## Crystals that contain hafnium: calculated volume per atom and density

For each of 9 crystals that contain hafnium, the volume per atom and density were calculated using PET-OMat-S as implemented in UPET, and the results are collected in the following table.

| crystal | structure | volume per atom (Å³) | density (g/cm³) |
|---|---|---|---|
| Hf2MoCN2 | P3m1 | 11.42 | 11.942 |
| HfVCo2 | P4/mmm | 14.07 | 10.246 |
| ZrHf2SnO8 | Cmmm | 12.80 | 7.514 |
| Dy2Hf2O7 | Fd-3m | 13.15 | 9.115 |
| ZrHf7Si8 | C2 | 17.21 | 9.440 |
| Hf3GeSnC3 | P3m1 | 18.20 | 8.702 |
| ZrHfO4 | Pban | 11.40 | 8.100 |
| HfC | P6_3/mmc | 14.88 | 10.631 |
| HfGeO3 | cubic perovskite | 13.75 | 7.223 |

The data do not reveal any clear connection between the density and the volume per atom. For each crystal the density was obtained as the mean atomic mass over the volume per atom, taking the mass in u and the volume in Å³, and converting to g/cm³ with a factor of 1.6605. The values of volume per atom span the interval between 11.40 Å³, for ZrHfO4, and 18.20 Å³, for Hf3GeSnC3.